# Density of states near the Fermi level, bulk modulus and Young's modulus for a set of crystals of two elements

In the table below, 13 crystals of two elements are listed together with their density of states near the Fermi level, bulk modulus and Young's modulus, which were calculated with PBE+D3(BJ) using the unnamed plane-wave code.

```
crystal             DOS within 0.2 eV of the Fermi level (states/eV per atom)  bulk modulus (GPa)  Young's modulus (GPa)
TiS2 (CdI2 type)                                                         0.18               45.95                  84.84
GeSe2 (CdI2 type)                                                        0.28               37.16                  46.68
ZrTe2 (CdI2 type)                                                        0.34               33.87                  61.50
GaSe (P6_3/mmc)                                                          0.38               30.80                  46.83
PtTe2 (CdI2 type)                                                        0.42               72.97                 104.34
TaS2 (CdI2 type)                                                         0.47               51.04                  95.33
TaSe2 (CdI2 type)                                                        0.48               48.86                  87.72
InSe (rock salt)                                                         0.49               56.05                  46.21
IrS2 (CdI2 type)                                                         0.52               79.59                 103.81
NbSe2 (CdI2 type)                                                        0.54               50.94                  90.30
NbS2 (CdI2 type)                                                         0.55               51.74                  96.83
IrS2 (P6_3/mmc)                                                          0.80               66.74                  67.77
PdRu3 (Cu3Au type)                                                       1.19              295.96                 436.10
```

The highest density of states near the Fermi level in the table is found for PdRu3 (1.19 states/eV per atom), the lowest for TiS2 (0.18 states/eV per atom). For most entries, a higher bulk modulus is accompanied by a higher density of states near the Fermi level. This does not hold for PtTe2 and NbSe2. The bulk modulus of PtTe2 is higher (72.97 GPa against 50.94 GPa), but its density of states near the Fermi level is lower (0.42 states/eV per atom against 0.54 states/eV per atom).